Crystals of three elements: net spin moment per atom, degree of spin polarisation near the Fermi level and density of states near the Fermi level

For 9 crystals of three elements, the net spin moment per atom, degree of spin polarisation near the Fermi level and density of states near the Fermi level were calculated with BLYP in SIESTA 5.4.2 and collected in the table below. The structures used here had first been relaxed with PBE. Unlike the other columns, the mean atomic mass came directly from the formula of each crystal.

\begin{tabular}{lrrrrr}
\hline
crystal & structure & net moment per atom (μB) & degree of spin polarisation (\%) & DOS within 0.2 eV of the Fermi level (states/eV per atom) & mean atomic mass (u) \\
\hline
MnFePt6 & P4/mmm & 1.1 & 0.95 & 0.849 & 160.16 \\
MnPtSb & half-Heusler & 1.3 & 72.04 & 0.284 & 123.93 \\
CrGeTe2 & Pnnm & 1.0 & 99.09 & 0.247 & 94.96 \\
MnFePd6 & P4/mmm & 1.1 & 20.95 & 0.702 & 93.66 \\
ScHfCo2 & Heusler & 0.3 & 23.38 & 0.563 & 85.33 \\
CoNiGe & P3m1 & 0.1 & 17.31 & 0.780 & 63.42 \\
MnFeCo6 & P4/mmm & 1.6 & 20.35 & 1.479 & 58.05 \\
MnFeNi6 & P4/mmm & 1.3 & 40.14 & 0.716 & 57.87 \\
MnCoNi2 & Pmmm & 1.5 & 24.24 & 0.933 & 57.81 \\
\hline
\end{tabular}

The highest degree of spin polarisation near the Fermi level in the table belonged to CrGeTe2 (99.09 %), the lowest to MnFePt6 (0.95 %). A higher degree of spin polarisation near the Fermi level tended to go with a lower density of states near the Fermi level in this table.

MnFeCo6 and MnFePt6 did not fit this. The degree of spin polarisation near the Fermi level of MnFeCo6 was higher (20.35 % against 0.95 %), but its density of states near the Fermi level, 1.479 states/eV per atom, was higher than the 0.849 states/eV per atom of MnFePt6. For the series MnFeNi6 40.14 %, MnFePd6 20.95 %, MnFePt6 0.95 %, where one element was replaced by the next heavier one in its group each time, the degree of spin polarisation near the Fermi level fell throughout. The mean degree of spin polarisation near the Fermi level was 20.60 % for the 4 crystals that contain iron and 47.21 % for the rest.